Here we collect calculated values of the bulk modulus, formation energy and Young's modulus for 8 crystals of four elements. Every value comes from PBEsol calculations run in Quantum ESPRESSO. A word of caution: calculations like these cannot establish that every crystal listed can be made, and some exist only on paper.

| crystal | bulk modulus (GPa) | formation energy (eV/atom) | Young's modulus (GPa) |
|---|---|---|---|
| Cu2HgSiS4 (I-42m) | 86.1 | −0.442 | 80.79 |
| MgZnSi2As4 (I-4) | 68.7 | −0.212 | 87.48 |
| BaAlGeH (P3m1) | 51.0 | −0.572 | 95.15 |
| Mg2TiSnO6 (R3) | 158.5 | −2.566 | 204.18 |
| ZrTiPb2O6 (P4/mmm) | 178.5 | −2.428 | 229.92 |
| BaCaSn2O6 (Fm-3m) | 157.1 | −2.226 | 235.07 |
| YScInN3 (P3m1) | 182.6 | −1.245 | 261.26 |
| Ta2AlRhO8 (Imm2) | 237.7 | −2.497 | 276.36 |

- As a general trend, a crystal with a higher bulk modulus tends to have a lower formation energy.
- Compare YScInN3 with Mg2TiSnO6. The bulk modulus is 182.6 GPa for YScInN3 and 158.5 GPa for Mg2TiSnO6, so YScInN3 has the higher bulk modulus, but its formation energy is higher: −1.245 eV/atom against −2.566 eV/atom.
- The mean formation energy is −2.429 eV/atom among the 4 crystals that contain oxygen and −0.618 eV/atom among those that do not.
- For the formation energy, the extremes are MgZnSi2As4 (−0.212 eV/atom) and Mg2TiSnO6 (−2.566 eV/atom), the former being the highest and the latter the lowest.